# Data on ionisation energy, minimum direct gap and electron affinity for films with (10-10) faces

For each of 9 films with (10-10) faces, the table gives ionisation energy, minimum direct gap and electron affinity. The values come from calculations with PBE, carried out in GPAW. Lattice parameters and atomic positions come from an earlier relaxation with PBEsol.

\begin{tabular}{lrrrrr}
\hline
crystal & crystal structure & film & ionisation energy (eV) & minimum direct gap (eV) & electron affinity (eV) \\
\hline
ZrSiC2(10-10) & P6\_3mc & 14.2 Å & 3.2 & 0.3 & 3.00 \\
GaSb(10-10) & – & 8 Å, Sb at the surface & 4.5 & 0.7 & 4.00 \\
CdTe(10-10) & wurtzite & 7.9 Å & 5.3 & 1.5 & 3.75 \\
Zn2CdSe3(10-10) & P6\_3mc & 3.5 Å & 5.4 & 2.2 & 3.28 \\
ZnSe(10-10) & wurtzite & 6.9 Å & 5.7 & 2.0 & 3.71 \\
GaN(10-10) & – & 8 Å, Ga at the surface & 5.7 & 1.8 & 3.96 \\
AlN(10-10) & wurtzite & 5.4 Å & 5.7 & 2.7 & 3.09 \\
ZnS(10-10) & wurtzite & 13.1 Å & 6.0 & 2.3 & 3.64 \\
BN(10-10) & wurtzite & 8.8 Å & 6.3 & 4.7 & 2.58 \\
\hline
\end{tabular}

Across the table, the ionisation energy ranges from 3.2 eV for ZrSiC2(10-10) to 6.3 eV for BN(10-10). A higher ionisation energy mostly goes with a larger minimum direct gap in this set. Against the trend, GaN(10-10), although its ionisation energy (5.7 eV) is higher than that of Zn2CdSe3(10-10) (5.4 eV), has a minimum direct gap of 1.8 eV, which is smaller than the 2.2 eV of Zn2CdSe3(10-10).